## Crystals with the Heusler structure compared by elastic constant C44, density, lattice parameter a and elastic constant C12

The following table gives calculated elastic constant C44, density, lattice parameter a and elastic constant C12 for 12 crystals with the Heusler structure. The calculations used PET-MAD-S 1.6 and were carried out in UPET.

```
crystal  C44 (GPa)  density (g/cm³)  a (Å)  C12 (GPa)
Mg2AgSb          8            5.501   6.95      58.01
TiTaNb2         23            9.615   6.59     115.01
LiCdAg2         33            7.962   6.54      62.37
LiInAg2         40            7.849   6.59      60.38
ScAuHg2         46           13.406   6.83      82.44
TiTaCu2         47           10.150   6.15     178.30
Li2AlTl         51            5.760   6.56      31.49
LiGaAg2         55            7.755   6.30      67.36
Li2AlIn         56            3.746   6.51      36.29
LiAlAg2         62            6.658   6.29      66.26
ScAg2Au         66           10.524   6.61     104.41
Al2CoRu        140            7.202   5.82     125.96
```

The elastic constant C12 spans a range from 31.49 GPa for Li2AlTl up to 178.30 GPa for TiTaCu2. Sorting by density and by elastic constant C12 gives broadly similar orders, since crystals with a higher density tend to have a higher elastic constant C12. A counterexample: LiCdAg2 (density 7.962 g/cm³, elastic constant C12 62.37 GPa) and Al2CoRu (density 7.202 g/cm³, elastic constant C12 125.96 GPa). The density of LiCdAg2 is higher, yet its elastic constant C12 is lower. LiInAg2 and LiAlAg2 form a further exception. LiInAg2 has 7.849 g/cm³ for its density and LiAlAg2 has 6.658 g/cm³, so the density of LiInAg2 is higher. Even so, LiInAg2 has an elastic constant C12 of 60.38 GPa, which is lower than the 66.26 GPa of LiAlAg2. Splitting the table by whether the crystals contain lithium gives a mean elastic constant C12 of 54.02 GPa for those 6 crystals and 110.69 GPa for the rest.